For 6 crystals with the bcc structure, the table gives the density of states near the Fermi level and Fermi velocity as calculated with RPBE in PySCF. Before these calculations, the structures were relaxed with PBEsol.

| crystal | DOS within 0.2 eV of the Fermi level (states/eV per atom) | mean Fermi velocity (×10⁵ m/s) |
|---|---|---|
| Ni | 1.5 | 2.9 |
| Nb | 1.5 | 5.8 |
| Ta | 1.3 | 6.1 |
| Cr | 0.7 | 5.8 |
| Mo | 0.6 | 8.2 |
| W | 0.4 | 8.2 |

A higher Fermi velocity generally goes with a lower density of states near the Fermi level. Compare Ta with Cr: the Fermi velocity is 6.1 ×10⁵ m/s and 5.8 ×10⁵ m/s, so Ta has the higher Fermi velocity. The density of states near the Fermi level of Ta (1.3 states/eV per atom) is nevertheless higher than that of Cr (0.7 states/eV per atom).